## The formation energy, minimum direct gap, mean nearest-neighbour distance and density of crystals of space group R-3c

This section turns to 10 crystals of space group R-3c, whose formation energy, minimum direct gap, mean nearest-neighbour distance and density were computed with PBE as implemented in VASP and are listed in the table that follows.

```
crystal,formation energy (eV/atom),minimum direct gap (eV),mean nearest-neighbour distance (Å),density (g/cm³)
GaF3,-2.58,4.62,1.9239,4.214
BaMgC2O6,-2.20,4.50,1.5251,3.689
ScAlO3,-3.18,3.94,1.9302,4.104
YBO3,-2.28,3.50,1.8635,5.751
NaNO3,-0.96,3.25,1.5027,2.153
Sr3CaPtO6,-2.33,2.30,2.2325,6.089
Mg4PdO6,-1.88,1.97,2.0250,4.055
YCrO3,-2.77,1.63,2.0242,5.662
LaCrO3,-2.79,1.48,2.0767,6.620
Rb3CuO2,-1.00,1.43,2.3714,3.968
```

Within this set, NaNO3 has the highest formation energy, at -0.96 eV/atom, whereas ScAlO3 has the lowest formation energy, at -3.18 eV/atom. Looking across the table, the density is mostly lower where the formation energy is higher, even if this does not hold for every pair of crystals. Sr3CaPtO6 runs against this tendency: its formation energy of -2.33 eV/atom is higher than that of ScAlO3 (-3.18 eV/atom), yet its density, 6.089 g/cm³, is higher than the 4.104 g/cm³ found for ScAlO3. A further exception is found for YBO3 and GaF3. Of the two, YBO3 has the higher formation energy (-2.28 eV/atom against -2.58 eV/atom), yet its density of 5.751 g/cm³ is higher than the 4.214 g/cm³ of GaF3.